The 8 indium vacancies in the following table were each treated with r2SCAN in the unnamed plane-wave code, and the table shows the calculated outward shift of the neighbours, defect formation energy and density of states near the Fermi level.

| crystal | crystal structure | defect | mean outward shift of neighbours (Å) | defect formation energy (eV) | DOS within 0.4 eV of the Fermi level (states/eV per atom) |
|---|---|---|---|---|---|
| ScInCu | P6_3/mmc | In vacancy, cell of 35 atoms | 0.0 | 2.246 | 0.598 |
| In5CuSe8 | F-43m | In vacancy (4-fold site), cell of 27 atoms | −0.1 | 3.426 | 0.577 |
| GaInP2 | R-3m | In vacancy, cell of 27 atoms | 0.1 | 2.037 | 0.502 |
| InP | rock salt | In vacancy, cell of 31 atoms | 0.1 | 2.310 | 0.501 |
| Al3In | I4/mmm | In vacancy, cell of 35 atoms | −0.1 | 0.240 | 0.427 |
| Ba4Mg2In2Si3Ge | Fmm2 | In vacancy, cell of 23 atoms | 0.0 | 1.684 | 0.423 |
| In4CuAg | I422 | In vacancy, cell of 23 atoms | −0.1 | 0.578 | 0.396 |
| Mg3ZnIn2 | P-62m | In vacancy, cell of 35 atoms | −0.1 | 0.598 | 0.380 |

The defect formation energy ranges from 0.240 eV for the In vacancy in Al3In to 3.426 eV for the In vacancy in In5CuSe8. The defect formation energy and the density of states near the Fermi level broadly move together. A crystal with a higher defect formation energy will usually have a higher density of states near the Fermi level, though not always. The In vacancy in Mg3ZnIn2 and the In vacancy in Al3In go against this tendency. The defect formation energy is higher for the In vacancy in Mg3ZnIn2 (0.598 eV) than for the In vacancy in Al3In (0.240 eV), whereas the density of states near the Fermi level of the In vacancy in Mg3ZnIn2, 0.380 states/eV per atom, is lower than that of the In vacancy in Al3In, 0.427 states/eV per atom.